Below are the defect formation energy and density of states near the Fermi level of 7 aluminium vacancies, as calculated using r2SCAN in VASP.

```
crystal    crystal structure                                                      defect  defect formation energy (eV)  DOS within 0.4 eV of the Fermi level (states/eV per atom)
Al7Cu                   C2/m                  Al vacancy (site 4 of 4), cell of 31 atoms                           0.8                                                       0.36
Al5Mo                   R-3c       Al vacancy (next to 10 Al and 2 Mo), cell of 35 atoms                           0.9                                                       0.20
TiAl2Ag               P4/mmm                                Al vacancy, cell of 31 atoms                           1.7                                                       0.47
Zr5Al2C3                R-3m                                Al vacancy, cell of 29 atoms                           2.7                                                       0.37
TiTaNbAl9               Fmm2  Al vacancy (next to 8 Al, 2 Ta and 2 Ti), cell of 35 atoms                           2.8                                                       0.36
Ti3Al2Mo               P-3m1                                Al vacancy, cell of 53 atoms                           2.9                                                       0.57
AlSi2O6                 C222                                Al vacancy, cell of 35 atoms                          16.3                                                       0.70
```

For density of states near the Fermi level, the extremes are the Al vacancy in AlSi2O6 at 0.70 states/eV per atom and the Al vacancy in Al5Mo at 0.20 states/eV per atom, the former being the highest and the latter the lowest in the table. Crystals whose defect formation energy is higher mostly show a higher density of states near the Fermi level as well. This does not hold for every pair. The Al vacancy in TiTaNbAl9 has the higher defect formation energy (2.8 eV against 1.7 eV for the Al vacancy in TiAl2Ag), yet its density of states near the Fermi level is lower: 0.36 states/eV per atom against 0.47 states/eV per atom.